Point defects in crystals that contain arsenic: calculated defect formation energy and gap between filled and empty levels

For 10 point defects in crystals that contain arsenic, the table shows the defect formation energy and gap between filled and empty levels. These were obtained from PBE calculations in CP2K.

\begin{tabular}{lrrrr}
\hline
crystal & crystal structure & defect & defect formation energy (eV) & gap between filled and empty levels (eV) \\
\hline
GaInAsP & P3m1 & Ga-on-In antisite, cell of 36 atoms & -0.345 & 0.075 \\
CdHgAsI & R3m & I-on-Hg antisite, cell of 28 atoms & -0.223 & 0.000 \\
Ta2Nb4AsP5 & Cm & Nb-on-Ta antisite (site 2 of 2), cell of 36 atoms & -0.099 & 0.029 \\
In2SbAs & P3m1 & In interstitial, cell of 37 atoms & 1.119 & 0.000 \\
Ga3Sb2As & Imm2 & As-on-Ga antisite (next to 2 As and 2 Sb), cell of 30 atoms & 1.365 & 0.249 \\
Al2SbAs & R3m & Sb-on-Al antisite (next to 3 As and 1 Sb), cell of 28 atoms & 1.724 & 0.713 \\
AlInSbAs & Pmm2 & Sb vacancy, cell of 31 atoms & 2.307 & 0.000 \\
GaInSbAs & R3m & Ga vacancy, cell of 27 atoms & 2.334 & 0.000 \\
Al4AsP3 & P-43m & As-on-Al antisite, cell of 32 atoms & 2.592 & 0.262 \\
Al3B3AsP5 & Pmm2 & P vacancy (site 2 of 3), cell of 23 atoms & 3.062 & 0.000 \\
\hline
\end{tabular}

No clear link between the gap between filled and empty levels and the defect formation energy can be seen here.

Only neutral defects are considered. Atoms removed or added are exchanged with the pure elements.